### Zinc-doped crystals: distance to the site's neighbours, substitution energy and change in volume per atom

For 7 zinc-doped crystals, the distance to the site's neighbours, substitution energy and change in volume per atom were calculated with PBEsol using VASP 6.6.1, and the results are collected in the table below.

```
crystal	crystal structure	defect	mean distance to neighbours (Å)	substitution energy (eV)	change in volume (%)
Al3Ga2InN6	P3m1	Zn-doped, cell of 36 atoms	2.04	4.1	0.6
LiInO2	I4_1/amd	Zn-doped, cell of 32 atoms	2.13	2.5	1.4
Al2CuRh	P4/mmm	Zn-doped, cell of 32 atoms	2.59	0.6	-0.1
Al6Ni2IrRu3	P4mm	Zn-doped, cell of 24 atoms	2.65	1.2	1.6
SnP	rock salt	Zn-doped, cell of 32 atoms	2.66	0.3	-1.8
InIr3	Cu3Au type	Zn-doped, cell of 32 atoms	2.72	-0.1	-1.0
TiPt3	Cu3Au type	Zn-doped, cell of 32 atoms	2.75	0.9	-0.2
```

There is a general tendency for the change in volume per atom to rise with the substitution energy: a higher substitution energy mostly goes with a larger change in volume per atom. The trend does not hold everywhere. Compare Zn-doped Al3Ga2InN6 and Zn-doped Al6Ni2IrRu3, with a substitution energy of 4.1 eV and 1.2 eV respectively. Although Zn-doped Al3Ga2InN6 has the higher substitution energy, its change in volume per atom of 0.6 % is smaller than the 1.6 % found for Zn-doped Al6Ni2IrRu3.